Below are 6 crystals that contain silicon with their volume per atom and formation energy. All values were calculated with PBE using VASP 6.6.1. PBE usually gives volumes slightly larger than measured, so the densities come out slightly too low.

```json
[
  {"crystal": "CaSi", "structure": "rock salt", "volume per atom (Å³)": 27.84, "formation energy (eV/atom)": 0.218},
  {"crystal": "Si3Ge4Sn3", "structure": "Cm", "volume per atom (Å³)": 26.18, "formation energy (eV/atom)": 0.092},
  {"crystal": "Si5C2", "structure": "Imma", "volume per atom (Å³)": 19.08, "formation energy (eV/atom)": 0.311},
  {"crystal": "NbAlSiC", "structure": "R3m", "volume per atom (Å³)": 13.38, "formation energy (eV/atom)": -0.217},
  {"crystal": "RuSi", "structure": "CsCl type", "volume per atom (Å³)": 12.65, "formation energy (eV/atom)": -0.626},
  {"crystal": "CrCoSi", "structure": "Pnma", "volume per atom (Å³)": 11.90, "formation energy (eV/atom)": -0.407}
]
```

Among these, Si5C2 has the highest formation energy (0.311 eV/atom) and RuSi has the lowest formation energy (-0.626 eV/atom). The formation energy and the volume per atom mostly move together, so a higher formation energy usually means a larger volume per atom. Si5C2 doesn't follow this tendency: its formation energy is higher than that of CaSi (0.311 eV/atom against 0.218 eV/atom), yet its volume per atom is smaller (19.08 Å³ against 27.84 Å³).